## Computed formation energy and volume per atom for a set of crystals that contain bismuth

Every value in the table below is a calculated one: the unnamed code was used with r2SCAN to obtain the formation energy and volume per atom of 7 crystals that contain bismuth.

```
crystal      structure  formation energy (eV/atom)  volume per atom (Å³)
Bi2SeO6           Ccce                      -1.090                  13.9
La3Pt3Bi4        I-43d                      -1.025                  26.8
Li8Ag4Bi3Sb      P-43m                      -0.418                  19.2
GeBiSbSe4        I-4m2                      -0.180                  27.0
BiSb               R3m                      -0.009                  34.4
Tl6BiSb5         P-4m2                       0.104                  38.1
ZnCdSi2Bi4         I-4                       0.205                  32.1
```

- The formation energy is highest for ZnCdSi2Bi4 (0.205 eV/atom) and lowest for Bi2SeO6 (-1.090 eV/atom).
- The formation energy follows the volume per atom fairly well here. In most pairs of crystals, the one with the larger volume per atom also has the higher formation energy.
- One exception is worth pointing out: La3Pt3Bi4 has a larger volume per atom than Li8Ag4Bi3Sb (26.8 Å³ against 19.2 Å³), but its formation energy is lower, -1.025 eV/atom compared with -0.418 eV/atom.
- Averaged over the 4 crystals that contain antimony, the formation energy is -0.126 eV/atom. For the remaining crystals the average is -0.637 eV/atom.
- The volume per atom of La3Pt3Bi4, 26.8 Å³, is close to the 27.0 Å³ of GeBiSbSe4, but the two crystals are clearly apart in formation energy, with -1.025 eV/atom and -0.180 eV/atom.